Calculations with rSCAN in VASP gave density and volume per atom for 11 crystals that contain nickel. The results are listed below. Unlike the other values, the mean atomic mass is fixed by the formula.

```
crystal             mean atomic mass (u)  density (g/cm³)  volume per atom (Å³)
NiCu (WC type)                        61            9.341                  10.9
TaNbNi6 (Pmm2)                        78           10.842                  12.0
Al4CoNi3 (P4/mmm)                     43            6.154                  11.6
YNi2B2C (I4/mmm)                      40            6.202                  10.7
In2NiPd (P3m1)                        99            8.950                  18.3
In2NiAg (P3m1)                        99            8.605                  19.1
CoNi2PtSi2Ge2 (Pm)                    72            8.951                  13.3
Co7NiSi8 (R3)                         43            6.814                  10.6
LuNi2B2C (I4/mmm)                     54            8.675                  10.4
FeNi3 (Cu3Au type)                    58            8.917                  10.8
YNiRh4 (Cmmm)                         93            9.724                  15.9
```

In2NiAg has the largest volume per atom in the table, 19.1 Å³. The smallest volume per atom belongs to LuNi2B2C, with 10.4 Å³. Crystals with a larger volume per atom mostly have a higher mean atomic mass as well. Compare Al4CoNi3 and FeNi3. For Al4CoNi3, the volume per atom is 11.6 Å³, for FeNi3 it is 10.8 Å³. So the volume per atom of Al4CoNi3 is larger. But the mean atomic mass of Al4CoNi3, 43 u, is lower than that of FeNi3, 58 u.